The table lists the electron–phonon coupling constant and Drude plasma energy of 10 crystals that contain aluminium, calculated with PBEsol in the unnamed code.

```
crystal,structure,electron–phonon coupling λ,Drude plasma energy (eV)
Ta3AlRu2,P4/mmm,0.711,3.99
AlGa2AsN2,P3m1,0.669,3.42
TiAlCuRh,F-43m,0.598,3.77
AlAgPtRu,F-43m,0.423,4.87
TiAl,Pmma,0.368,3.70
Ta2Al3Pt,R-3m,0.249,3.91
AlAg,Pmmn,0.246,6.48
Al3Cu2,P-3m1,0.244,6.13
AlNiRh,P3m1,0.210,5.31
Al3NiAg,P3m1,0.166,5.49
```

The table shows Drude plasma energy and electron–phonon coupling constant moving in opposite directions: where the Drude plasma energy is higher, the electron–phonon coupling constant is mostly smaller. The tendency does not hold for Ta3AlRu2 compared with TiAl. Although the Drude plasma energy of Ta3AlRu2 is higher, 3.99 eV as opposed to 3.70 eV, its electron–phonon coupling constant of 0.711 is larger than the 0.368 of TiAl. A further exception concerns AlAgPtRu and Ta2Al3Pt. AlAgPtRu has the higher Drude plasma energy (4.87 eV against 3.91 eV), yet its electron–phonon coupling constant (0.423) is larger than that of Ta2Al3Pt (0.249). Although their Drude plasma energy is almost equal, at 3.77 eV for TiAlCuRh and 3.70 eV for TiAl, the two differ markedly in electron–phonon coupling constant: 0.598 against 0.368. In terms of electron–phonon coupling constant, Ta3AlRu2 (0.711) and Al3NiAg (0.166) mark the two ends of the range.